Below are minimum direct gap and maximum zone-centre phonon frequency without LO shift of 8 crystals that contain silicon, all computed with r2SCAN using the unnamed plane-wave code.

```
crystal    structure  minimum direct gap (eV)  max. phonon at Γ, no LO shift (cm⁻¹)
HfSiO4         F-43m                     5.35                                  1085
ZrSiO4            P2                     5.35                                  1092
SiGe3O8         Pmmm                     3.19                                   896
Y2Si2S7         C2/m                     2.31                                   534
CdSiAs2        I-42d                     1.09                                   385
SiSn2PbO8       Cmmm                     0.88                                   786
Ca3SiSe         Imma                     0.71                                   283
OsSi           P2_13                     0.70                                   478
```

Where the minimum direct gap is larger, the maximum zone-centre phonon frequency without LO shift is usually higher too. Compared with SiSn2PbO8, Y2Si2S7 has a larger minimum direct gap (2.31 eV, 0.88 eV) and still a lower maximum zone-centre phonon frequency without LO shift (534 cm⁻¹, 786 cm⁻¹).